Below are band gap and volume per atom for 17 crystals of space group R32 that contain oxygen. The values come from PBE calculations run in VASP 6.6.1.

\begin{tabular}{lrr}
\hline
crystal & band gap (eV) & volume per atom (Å³) \\
\hline
HgPbO3 & 0.000 & 15.28 \\
TiO2 & 3.486 & 23.42 \\
ZrAl2PbO6 & 2.203 & 10.77 \\
SrLa2SnO6 & 1.607 & 18.21 \\
Li2NbBiO6 & 1.258 & 11.59 \\
SrSc2PbO6 & 0.423 & 13.61 \\
TiFeO3 & 0.000 & 10.52 \\
LiTaO3 & 3.330 & 12.43 \\
Fe3Au3O8 & 0.000 & 12.37 \\
Sc2AlBiO6 & 1.696 & 12.59 \\
ZrIn2SnO6 & 1.261 & 13.90 \\
SrSc2NbO6 & 0.000 & 13.16 \\
BaSc2SnO6 & 1.157 & 13.94 \\
SrSc2TiO6 & 2.213 & 13.00 \\
CO2 & 5.733 & 9.40 \\
ScInO3 & 2.754 & 12.65 \\
CaZrIn2O6 & 2.542 & 13.50 \\
\hline
\end{tabular}

Of all entries, TiO2 shows the largest volume per atom (23.42 Å³) and CO2 the smallest (9.40 Å³). Here the band gap varies without a clear connection to the volume per atom. Similar volume per atom does not mean similar band gap. For LiTaO3 and Fe3Au3O8, the volume per atom is 12.43 Å³ and 12.37 Å³, the band gap 3.330 eV and 0.000 eV. With PBE, densities usually come out slightly low, since volumes come out slightly larger than measured.